Band gap, ionisation energy and electron affinity across films that contain tellurium

Calculations with rVV10 in VASP supplied the band gap, ionisation energy and electron affinity shown for the 7 films that contain tellurium in this table. Before these calculations, each structure was relaxed with PBEsol.

```
crystal           crystal structure                    film  band gap (eV)  ionisation energy (eV)  electron affinity (eV)
CdCu2SiTe4(100)               I-42m                  15.2 Å           0.58                     5.3                     4.7
RbIn3Au2Te6(101)                  –  8 Å, Au at the surface           1.14                     5.3                     4.1
GaAuTeSe(11-20)                 R3m                   8.6 Å           0.81                     5.2                     4.4
RbK2In3Te6(101)                   –   8 Å, K at the surface           1.32                     4.8                     3.5
Ge4SnTe5(010)                    Cm                   6.3 Å           0.36                     4.7                     4.4
RbInTe2(101)                      –  8 Å, Rb at the surface           1.31                     4.7                     3.4
Cs2RbIn3Te6(101)                  –  8 Å, Cs at the surface           1.27                     4.5                     3.2
```

Crystals with a larger band gap tend to have a smaller electron affinity, though the trend is not strict. Not every pair follows it, however. For RbK2In3Te6(101) the band gap is 1.32 eV and for Cs2RbIn3Te6(101) it is 1.27 eV, so RbK2In3Te6(101) has the larger band gap, but its electron affinity of 3.5 eV is larger than the 3.2 eV found for Cs2RbIn3Te6(101). At 4.7 eV, the electron affinity of CdCu2SiTe4(100) is the largest listed, whereas that of Cs2RbIn3Te6(101), at 3.2 eV, is the smallest. Separating out the 4 crystals that contain indium gives a mean electron affinity of 3.5 eV for that group and 4.5 eV for the remainder.